To get a feel for how such data can be read, we start from a table of 11 point defects in crystals that contain iodine. Their maximum shift of a host atom and defect formation energy were calculated with PET-OMat-S in UPET 0.3.1.

| crystal | crystal structure | defect | max. shift of a host atom (Å) | defect formation energy (eV) |
|---|---|---|---|---|
| AgI | I-4m2 | Li interstitial, +3% biaxial strain in the (001) plane, cell of 33 atoms | 2.89 | -0.736 |
| Cs2HfI6 | Fm-3m | Hf vacancy, cell of 35 atoms | 1.77 | 6.811 |
| CsI | CsCl type | Cs interstitial, cell of 33 atoms | 1.27 | 1.356 |
| Sr2H3I | P-3m1 | Cu interstitial, cell of 25 atoms | 0.81 | 2.020 |
| SbTe2I | Pmma | Sb vacancy, cell of 31 atoms | 0.71 | 0.848 |
| TlI | I4/mmm | I interstitial, +1% biaxial strain in the (001) plane, cell of 33 atoms | 0.70 | 0.768 |
| Mg2AsI | P3m1 | Mg vacancy (4-fold site), −0.75% biaxial strain in the (0001) plane, cell of 35 atoms | 0.51 | 1.438 |
| CsRbICl | P4mm | Cl-on-I antisite, cell of 32 atoms | 0.41 | -0.962 |
| Hg2AsI | R3m | Hg-on-I antisite, cell of 28 atoms | 0.33 | 1.480 |
| SrLi4Se2I2 | P4/mmm | I vacancy (8-fold site), cell of 35 atoms | 0.29 | 2.958 |
| Na3ICl2 | P-3m1 | H interstitial, +2.4% biaxial strain in the (0001) plane, cell of 25 atoms | 0.14 | 2.190 |

If we compare the defect formation energy with the maximum shift of a host atom, no clear pattern appears in these data. Of all the crystals listed, the Hf vacancy in Cs2HfI6 has the highest defect formation energy (6.811 eV) and the Cl-on-I antisite in CsRbICl the lowest (-0.962 eV).